**Calculated band gap, ionisation energy and electron affinity of films that contain aluminium**

In this exercise we work with 16 films that contain aluminium, whose band gap, ionisation energy and electron affinity were computed at the PBEsol level in VASP 6.6.1. Before these calculations, all structures were relaxed with a different method, PBE.

```
crystal            crystal structure                    film  band gap (eV)  ionisation energy (eV)  electron affinity (eV)
AlGa2SbAs2(11-20)               P3m1                   6.3 Å           0.27                     5.0                    4.77
Al2CS(11-20)                    R-3m                   6.4 Å           0.44                     4.7                    4.30
Al2TeC(11-20)                    R3m                   7.3 Å           0.79                     4.7                    3.95
AlInAsP(11-20)                   R3m                  10.3 Å           0.88                     5.2                    4.32
Al4C3(11-20)                    R-3m                   8.4 Å           0.95                     4.8                    3.86
Al5SbAs3P(010)                  Imm2                   4.1 Å           1.34                     5.1                    3.74
Al2GaIn2P5(11-20)                R3m                   8.0 Å           1.35                     5.5                    4.13
ScAl2N3(10-10)                 P-3m1                   9.1 Å           1.39                     4.2                    2.77
AlGaSe3(010)                      Cc                  13.7 Å           1.40                     6.0                    4.62
Al2In3P5(11-20)                  R3m                   8.2 Å           1.42                     5.5                    4.07
YAl6In2N9(11-20)                   –  10 Å, Y at the surface           1.44                     4.1                    2.63
Al3AsN2(100)                    Imm2                   6.6 Å           1.75                     5.4                    3.60
Al2AsP(11-20)                   P3m1                   7.9 Å           1.76                     5.7                    3.92
AlN(10-10)                  wurtzite                  13.5 Å           2.66                     5.7                    3.04
Al2O3(100)                      C2/m                   5.8 Å           4.08                     7.0                    2.96
ScAlO3(100)                     C2/m                  12.5 Å           4.08                     6.5                    2.41
```

Next, set electron affinity against band gap. On the whole, the crystals with a larger electron affinity are those with a smaller band gap. AlGaSe3(010) runs against this trend. Its electron affinity is larger than that of Al2TeC(11-20) (4.62 eV against 3.95 eV), yet its band gap is larger (1.40 eV against 0.79 eV). Reading down the column, AlGa2SbAs2(11-20) has the largest electron affinity, 4.77 eV, and ScAlO3(100) the smallest, 2.41 eV.